Comparing shear modulus and elastic constant C13 among crystals that contain germanium

For 14 crystals that contain germanium, the shear modulus and elastic constant C13 were computed with SevenNet-0. The program used was SevenNet 0.13.0. The table summarises the results.

| crystal | shear modulus (GPa) | C13 (GPa) |
|---|---|---|
| Ga2GeS (I-42d) | 8 | 34.53 |
| KGeI2Br (P4/mmm) | 10 | 8.28 |
| InAg2Ge (P4/mmm) | 2 | 66.71 |
| SrGe2PbO6 (P4/mmm) | 95 | 108.83 |
| MgHfCdGeO6 (R3) | 79 | 111.09 |
| Si4GeSn2 (R3m) | 17 | 46.61 |
| Ag2HgGeSe4 (I-42m) | 9 | 40.80 |
| Mg4GeSnO8 (P3m1) | 36 | 56.63 |
| CdGeAs2 (I-42d) | 12 | 42.06 |
| Mn3ZnGe2 (P6/mmm) | 33 | 65.38 |
| TiReGe (P-62m) | 37 | 167.75 |
| Co3W3Si2Ge (P-6) | 57 | 229.40 |
| Zn2GeSnAs4 (I-4) | 15 | 44.92 |
| ZnGeAs2 (I-42d) | 17 | 48.59 |

When we compare elastic constant C13 and shear modulus, we find that the two tend to rise together: a higher elastic constant C13 mostly goes with a higher shear modulus. Not every crystal fits this picture. For InAg2Ge the elastic constant C13 is 66.71 GPa, which is higher than the 44.92 GPa of Zn2GeSnAs4, but for Zn2GeSnAs4 the shear modulus is 15 GPa, and that of InAg2Ge, 2 GPa, is lower. The shear modulus ranges from 2 GPa for InAg2Ge to 95 GPa for SrGe2PbO6. If we separate the 3 crystals that contain oxygen from the rest, we find an average shear modulus of 70 GPa for this group and 20 GPa for the remaining crystals.